Crystals of three elements, calculated density and mean nearest-neighbour distance

VASP 6.6.1 calculations with PBEsol gave the density and mean nearest-neighbour distance of the 11 crystals of three elements set out in the table.

| crystal | structure | density (g/cm³) | mean nearest-neighbour distance (Å) |
|---|---|---|---|
| NaCuO2 | C2/m | 4.253 | 1.97 |
| Si2GeSn2 | R3m | 4.658 | 2.53 |
| TiNiO3 | R-3 | 5.234 | 1.90 |
| B3Sb2P | Cmc2_1 | 5.496 | 2.05 |
| Al2CoNi | P2_1 | 5.996 | 2.38 |
| InCuO2 | R-3m | 6.381 | 1.91 |
| Pd8Si7Ge | Pm | 7.910 | 2.44 |
| Ti3TaCo8 | R3m | 9.334 | 2.44 |
| LaZnRu2 | P6_3/mmc | 9.587 | 2.71 |
| Pb5As3H | P6_3/mcm | 9.805 | 2.91 |
| TaVRh2 | P4/mmm | 12.729 | 2.65 |

The largest mean nearest-neighbour distance in the table belongs to Pb5As3H (2.91 Å), and the smallest to TiNiO3 (1.90 Å). By and large, the density rises with the mean nearest-neighbour distance. Crystals whose mean nearest-neighbour distance is larger tend to have a density that is higher. Si2GeSn2 goes against this: its mean nearest-neighbour distance is larger than that of InCuO2 (2.53 Å against 1.91 Å), yet its density is lower (4.658 g/cm³ against 6.381 g/cm³). The same happens with NaCuO2 and TiNiO3. With 1.97 Å for NaCuO2 against 1.90 Å for TiNiO3, NaCuO2 has the larger mean nearest-neighbour distance, and still its density (4.253 g/cm³) is lower than that of TiNiO3 (5.234 g/cm³).